For 19 films that contain phosphorus, the mean nearest-neighbour distance and surface energy were calculated with MACE-MPA-0, using MACE 0.3.16, and are listed below.

```
crystal	crystal structure	film	mean nearest-neighbour distance (Å)	surface energy (J/m²)
Na4HgP2(11-20)	R-3m	9.9 Å	2.653	0.418
Mg2PCl(11-20)	P-6m2	11.2 Å	2.538	0.259
TaNbAsP(010)	Pc	14.3 Å	2.516	1.649
Al2AsP(11-20)	R-3m	9.1 Å	2.482	0.735
CeRh2P2(100)	P4/nmm	4.1 Å	2.471	1.107
Li2ZnCdP2(11-20)	R3m	4.2 Å	2.470	0.552
GaInP2(11-20)	R3m	6.1 Å	2.400	0.587
MoAsP(010)	Cmc2_1	5.7 Å	2.392	0.758
Al2InAsP2(11-20)	P3m1	10.0 Å	2.390	0.637
Ga2AsP(11-20)	R3m	5.9 Å	2.369	0.644
GaP(110)	zinc blende	11.5 Å	2.357	0.739
AlGa2P3(11-20)	P3m1	5.8 Å	2.331	0.768
NiAsP(010)	Pca2_1	11.1 Å	2.271	0.619
ZnSiP2(11-20)	P3m1	5.6 Å	2.267	0.431
Ag3PS4(100)	Pmn2_1	7.5 Å	2.229	0.228
CoP(100)	Pnma	10.0 Å	2.202	2.069
Al3BP4(010)	Cm	7.4 Å	2.160	0.571
InBPN(11-20)	P3m1	5.1 Å	1.740	0.543
AlB2PN2(100)	Imm2	4.0 Å	1.656	0.905
```

The mean nearest-neighbour distance ranges from 1.656 Å for AlB2PN2(100) to 2.653 Å for Na4HgP2(11-20). The table shows no clear relation between the mean nearest-neighbour distance and the surface energy. The mean nearest-neighbour distance of Ag3PS4(100), 2.229 Å, is close to that of CoP(100), 2.202 Å. Their surface energies differ clearly: 0.228 J/m² against 2.069 J/m².